# Overview of the calculated densities of states near the Fermi level of crystals of two elements

Listed below are the densities of states near the Fermi level of 8 crystals of two elements, as calculated with PBEsol using FLEUR MaX-R8.1. Structural relaxation was carried out with rev-vdW-DF2 before the calculations reported here. The mean atomic mass depends only on the chemical formula and is therefore not a result of the calculations.

```
crystal  structure  DOS within 0.2 eV of the Fermi level (states/eV per atom)  mean atomic mass (u)
PdBi2       I4/mmm                                                        0.4                174.79
PdPb2       I4/mmm                                                        0.6                173.61
TaSe2    CdI2 type                                                        0.5                112.96
CrTe2        P-3m1                                                        0.5                102.40
Ga4P         P-43m                                                        0.4                 61.97
Ga4O         P-43m                                                        0.6                 58.98
CrS2     CdI2 type                                                        0.7                 38.71
NiO         P4/nmm                                                        0.8                 37.35
```

In general, a higher mean atomic mass is accompanied by a lower density of states near the Fermi level. An exception to this trend is PdPb2: its mean atomic mass is higher than that of Ga4P (173.61 u vs 61.97 u), yet its density of states near the Fermi level is higher (0.6 states/eV per atom vs 0.4 states/eV per atom). Although the mean atomic masses of PdBi2 and PdPb2 are almost equal, at 174.79 u and 173.61 u, their densities of states near the Fermi level are clearly different, at 0.4 states/eV per atom and 0.6 states/eV per atom.